Computed values for crystals that contain tellurium: minimum direct gaps

The following table contains the minimum direct gaps of 13 crystals that contain tellurium. None of the values are measured. They were obtained from calculations with r2SCAN in VASP 6.6.1. The crystal structures were relaxed beforehand with a different method, LDA. The mean atomic mass is derived from the composition given by the formula, not from any calculation.

```
crystal              mean atomic mass (u)  minimum direct gap (eV)
KTlTeCl6 (P4_2/mmc)                    65                    2.728
SnPbTeSe (P3m1)                       133                    1.103
Li2TeO3 (Cc)                           32                    3.462
In2CdTe4 (I-4)                        122                    1.385
MgZnTe2 (P3m1)                         86                    2.045
WTeO6 (P4mm)                           51                    1.946
Sr3Te2O9 (R-3c)                        47                    3.040
Ge2SnTe2Se (P3m1)                     100                    0.368
ZnCd2Hg3Te6 (Cm)                      138                    0.497
TiZnTeO6 (Cm)                          37                    2.635
Na2TeH2O (Pm)                          32                    2.015
WMo2TeO12 (Imm2)                       43                    1.442
CdTe (zinc blende)                    120                    1.361
```

Crystals with a higher mean atomic mass tend to have a smaller minimum direct gap, although the relation is not strict. A case that does not fit is that of Sr3Te2O9 and Na2TeH2O. The mean atomic mass is 47 u for Sr3Te2O9 and 32 u for Na2TeH2O, and the minimum direct gap is 3.040 eV and 2.015 eV, so the crystal with the higher mean atomic mass here has the larger minimum direct gap.

The largest minimum direct gap in the table belongs to Li2TeO3 (3.462 eV), while Ge2SnTe2Se has the smallest (0.368 eV). The mean minimum direct gap is 2.423 eV among the 6 crystals that contain oxygen and 1.355 eV among those that do not.